Computed elastic constant C12, formation energy and estimated Vickers hardness of crystals that contain germanium

The table lists the elastic constant C12, formation energy and estimated Vickers hardness of 12 crystals that contain germanium, calculated with PBE in VASP.

| crystal | C12 (GPa) | formation energy (eV/atom) | estimated Vickers hardness (GPa) |
|---|---|---|---|
| GeC3 (P-4m2) | 34 | 0.830 | 34 |
| Si5GeSnC5 (R3) | 87 | 0.097 | 19 |
| GeSn (P3m1) | 29 | 0.080 | 4 |
| Ge5C3 (P-43m) | 73 | 0.599 | 14 |
| Si7GeC8 (P3m1) | 101 | -0.184 | 27 |
| Si6GeSn (P-42m) | 49 | 0.083 | 8 |
| SiGe5N8 (F-43m) | 153 | -0.057 | 26 |
| Si4GeC5 (I-4m2) | 18 | -0.135 | 27 |
| GeSiC2 (I-42d) | 114 | 0.050 | 25 |
| Si7Ge (P-43m) | 54 | 0.010 | 9 |
| SiGeC6 (P-4m2) | 28 | 0.620 | 37 |
| SiGe3 (P-4m2) | 17 | 0.016 | 8 |

In this set, the elastic constant C12 does not follow the formation energy in any clear way.